# Minimum direct gap and static permittivity of crystals of three elements

Using the unnamed code at the PBEsol level, we have calculated the minimum direct gap and static permittivity of 14 crystals of three elements, and the table below sets them side by side.

```
crystal   structure  minimum direct gap (eV)  static relative permittivity
Ga5AsP4         I-4                     1.52                         13.11
TaCu3Se4      P-43m                     1.95                          7.75
TaBO4      I4_1/amd                     3.63                         14.50
NbSbO4       P2_1/c                     2.09                         37.05
Lu2Si2O7     P2_1/m                     5.01                         10.04
HfSi2N4         R3m                     2.33                         24.00
AlCuS2        I-42d                     1.73                          8.81
Mg5CdTe6       P31m                     2.06                          8.41
LiInS2       Pna2_1                     2.22                          8.01
MgBe2N2       P-3m1                     5.03                         11.89
Li3BiSe3        R3c                     2.35                         13.56
AlGa5P6        C222                     1.50                         12.27
MgBe2As2      P-3m1                     2.42                         18.68
YAlN2          P3m1                     2.55                         12.48
```

- The minimum direct gap is largest for MgBe2N2, where it reaches 5.03 eV, and smallest for AlGa5P6, where it comes to 1.50 eV.
- Comparing the static permittivity with the minimum direct gap, we find no clear pattern connecting the two for these crystals.
- Among the crystals, 3 contain oxygen. Their minimum direct gap averages 3.58 eV, and that of the others averages 2.33 eV.